The following table contains the calculated band gap, lattice parameter a and density for 6 crystals of space group P3m1 that contain germanium. All values were obtained with RPBE in GPAW 26.7.0.

| crystal | band gap (eV) | a (Å) | density (g/cm³) |
|---|---|---|---|
| Si4GeC | 0.000 | 3.681 | 3.0 |
| Si5Ge | 0.662 | 3.927 | 2.8 |
| Si3Ge | 0.286 | 3.928 | 3.0 |
| SiGe3 | 0.000 | 4.039 | 4.3 |
| Si4GeSn | 0.263 | 4.068 | 3.5 |
| Si4GePb | 0.000 | 4.103 | 4.4 |

A tendency was seen for the band gap to be smaller in crystals with a higher density. The trend was broken by Si4GeSn and Si4GeC: although the density was higher for Si4GeSn (3.5 g/cm³) than for Si4GeC (3.0 g/cm³), the band gap of Si4GeSn was larger, at 0.263 eV against 0.000 eV.

Band gaps calculated with RPBE are usually smaller than measured ones.